**Computed substitution energy and distance to the site's neighbours across point defects in crystals that contain tungsten**

Listed are 20 point defects in crystals that contain tungsten together with their substitution energy and distance to the site's neighbours. The numbers come from calculations with r2SCAN, run in VASP.

| crystal | crystal structure | defect | substitution energy (eV) | mean distance to neighbours (Å) |
|---|---|---|---|---|
| TiWC | P3m1 | Hf-doped, cell of 27 atoms | 0.278 | 2.1905 |
| WN | WC type | Mg-doped, cell of 36 atoms | −3.478 | 2.2040 |
| NbW2 | cubic Laves | Na-doped, cell of 24 atoms | 2.646 | 3.1343 |
| WSiC2 | P6_3mc | Al-doped, cell of 32 atoms | −0.061 | 2.0246 |
| GaW3 | Pm-3n | Zn-doped, cell of 32 atoms | 0.511 | 2.7720 |
| Nb2WSi3C6 | P3m1 | Sn-doped, cell of 48 atoms | 6.451 | 2.3464 |
| WP2 | Cmc2_1 | S-doped, cell of 36 atoms | 0.315 | 2.1561 |
| TaW2MoN4 | P-3m1 | Nb-doped, cell of 32 atoms | −0.272 | 2.2289 |
| WS3 | ReO3 type | Mo-doped, cell of 32 atoms | 0.088 | 2.3363 |
| W2C | P-31m | Cl-doped, cell of 27 atoms | 5.895 | 2.3645 |
| WMoO6 | P4/nmm | V-doped, cell of 32 atoms | 1.050 | 1.8333 |
| Rh3W | P6_3/mmc | Mo-doped, cell of 24 atoms | 0.043 | 2.7117 |
| W2MoN3 | P-6m2 | Ti-doped, cell of 24 atoms | −4.505 | 2.1644 |
| WSi2 | I4/mmm | Ni-doped, cell of 27 atoms | 2.053 | 2.5921 |
| TaWSi2C4 | P3m1 | N-doped, cell of 32 atoms | −1.428 | 1.9899 |
| BaWO4 | I4_1/a | V-doped, cell of 24 atoms | 1.813 | 1.7206 |
| WMo3N4 | P-3m1 | Ti-doped, cell of 32 atoms | −3.416 | 2.1978 |
| WO3 | P4/ncc | Bi-doped, cell of 32 atoms | 8.465 | 2.0551 |
| TaWO4 | Cmmm | Cl-doped, cell of 24 atoms | 4.423 | 2.3581 |
| TaCo6W | P4/mmm | Nb-doped, cell of 32 atoms | −0.615 | 2.5406 |

There is no clear trend linking the substitution energy to the distance to the site's neighbours in this set. Of all entries, Bi-doped WO3 has the highest substitution energy (8.465 eV) and Ti-doped W2MoN3 has the lowest substitution energy (−4.505 eV). Averaged over the 4 crystals that contain nitrogen, the substitution energy is −2.918 eV, compared with 1.995 eV for the rest.

Defect energies are given for neutral defects, with atoms exchanged with the pure elements.